Films with (010) faces compared by ionisation energy and band gap

The ionisation energy and band gap of 12 films with (010) faces were calculated with VASP 6.6.1 at the HSE03 level and are collected in the table. The geometries used here come from an earlier relaxation with PBE.

| crystal | crystal structure | film | ionisation energy (eV) | band gap (eV) |
|---|---|---|---|---|
| TeO2(010) | P2_12_12_1 | 10.2 Å | 6.5 | 3.8 |
| AlAgSeS(010) | Cc | 8.3 Å | 6.3 | 2.5 |
| ZnSnAsP(010) | Cc | 8.2 Å | 5.3 | 1.1 |
| TiO2(010) | Pnma | 5.7 Å | 8.7 | 4.7 |
| HfO2(010) | P2_1/c | 10.4 Å | 4.5 | 2.7 |
| Al2In3As4P(010) | Cm | 4.2 Å | 5.7 | 2.3 |
| ZrTiO4(010) | P2_12_12 | 12.8 Å | 7.5 | 4.0 |
| SiGeN2O(010) | Cm | 7.5 Å | 7.2 | 2.5 |
| SiO2(010) | Pna2_1 | 14.3 Å | 9.1 | 5.2 |
| ZrHfO4(010) | Pmmn | 7.2 Å | 6.9 | 4.9 |
| Ba3Cd2Sb4(010) | C2/m | 9.9 Å | 3.5 | 0.2 |
| Ge2TeS(010) | Cm | 8.1 Å | 5.2 | 1.3 |

The highest ionisation energy belongs to SiO2(010) (9.1 eV), the lowest ionisation energy to Ba3Cd2Sb4(010) (3.5 eV). On the whole, the ionisation energy is higher where the band gap is larger. Not every pair fits. HfO2(010) has a band gap of 2.7 eV and Al2In3As4P(010) one of 2.3 eV, yet the ionisation energy of HfO2(010) (4.5 eV) is lower than that of Al2In3As4P(010) (5.7 eV). The tendency also fails for TeO2(010) and SiGeN2O(010), where TeO2(010) has the larger band gap, at 3.8 eV against 2.5 eV, while its ionisation energy of 6.5 eV is lower than the 7.2 eV of SiGeN2O(010). Averaged over the 7 crystals that contain oxygen, the ionisation energy is 7.2 eV. For the others it is 5.2 eV.